## Calculated distance to the site's neighbours, maximum atomic spin moment and change in volume per atom of point defects in crystals that contain gallium

Calculations with LDA in VASP 6.6.1 gave the distance to the site's neighbours, maximum atomic spin moment and change in volume per atom shown here. The set covers 6 point defects in crystals that contain gallium.

| crystal | crystal structure | defect | mean distance to neighbours (Å) | max. spin moment of an atom (μB) | change in volume (%) |
|---|---|---|---|---|---|
| GaIn3O6 | R3 | Hg-doped, cell of 40 atoms | 2.25 | 0.182 | 2.716 |
| AlGa2InO6 | R3 | Pb-doped, cell of 40 atoms | 2.29 | 0.235 | 1.581 |
| Al3GaO6 | R3 | Zn-doped, cell of 40 atoms | 2.02 | 0.128 | 1.125 |
| Ga2Cd3SnO8 | Cm | 6.25% N | 2.07 | 0.395 | 0.170 |
| Ga2InN3 | P3m1 | Fe-doped, cell of 24 atoms | 1.96 | 3.626 | 0.032 |
| Ga2InSbAs2 | P3m1 | Fe-doped, cell of 24 atoms | 2.38 | 1.683 | -1.752 |

Of all entries, Fe-doped Ga2InN3 shows the largest maximum atomic spin moment, 3.626 μB. At the other end is Zn-doped Al3GaO6, with 0.128 μB. In most cases, where the maximum atomic spin moment is larger, the change in volume per atom is smaller. Not all pairs follow the trend. Hg-doped GaIn3O6 has a larger maximum atomic spin moment than Zn-doped Al3GaO6 (0.182 μB vs. 0.128 μB). Its change in volume per atom is larger, though: 2.716 % vs. 1.125 %.